This table gives calculated lattice parameter c and maximum atomic spin moment of 10 crystals of space group P-6m2 that contain sulfur. The calculations were done with rVV10 in the unnamed plane-wave code.

| crystal | c (Å) | max. spin moment of an atom (μB) |
|---|---|---|
| ZrVTe2S2 | 13.779 | 0.63 |
| TiTeS | 13.106 | 0.13 |
| VSbS4 | 12.274 | 0.87 |
| ReMoS4 | 12.203 | 0.38 |
| TaFeSe2S2 | 12.185 | 1.61 |
| NbVS4 | 12.140 | 0.81 |
| NbFeSe2S2 | 12.090 | 1.63 |
| VCrS4 | 12.084 | 0.68 |
| VFeSe2S2 | 12.080 | 1.71 |
| FeSbSe2S2 | 11.810 | 1.98 |

In general, the lattice parameter c decreases as the maximum atomic spin moment increases, though not in every case. Compare TaFeSe2S2 and VCrS4. With 1.61 μB, the maximum atomic spin moment of TaFeSe2S2 is larger than the 0.68 μB of VCrS4, yet its lattice parameter c, 12.185 Å, is larger than 12.084 Å. The maximum atomic spin moment ranges from 0.13 μB for TiTeS to 1.98 μB for FeSbSe2S2.